# Table of electron affinity and surface energy: films with (010) faces

This table holds the electron affinity and surface energy of 10 films with (010) faces, calculated with r2SCAN in GPAW.

| crystal | crystal structure | film | electron affinity (eV) | surface energy (J/m²) |
|---|---|---|---|---|
| GaIn3Sb2As2(010) | Cm | 11.0 Å | 4.14 | 0.51 |
| TiGeO4(010) | Cmmm | 9.8 Å | 6.61 | 1.28 |
| Ge2SiN4(010) | P2_1/m | 6.0 Å | 4.62 | 2.41 |
| SnSiO4(010) | P2_12_12 | 9.8 Å | 4.83 | 1.12 |
| CsBaI3(010) | Pnma | 10.5 Å | 1.88 | 0.20 |
| AlIn2P3(010) | Cc | 10.5 Å | 3.69 | 0.72 |
| Ta2O5(010) | Pmmn | 19.5 Å | 4.40 | 0.83 |
| HfGeO4(010) | Cmmm | 13.3 Å | 5.74 | 1.31 |
| HgP4(010) | P2_1/c | 15.6 Å | 4.41 | 0.73 |
| CsCN(010) | Amm2 | 8.6 Å | 0.95 | 0.16 |

As a rule in this table, a larger electron affinity goes together with a higher surface energy. An exception is TiGeO4(010): its electron affinity is larger than that of Ge2SiN4(010) (6.61 eV against 4.62 eV), yet its surface energy is lower (1.28 J/m² against 2.41 J/m²). Among the entries, 3 crystals contain germanium. Their mean surface energy is 1.67 J/m², while the others average 0.61 J/m².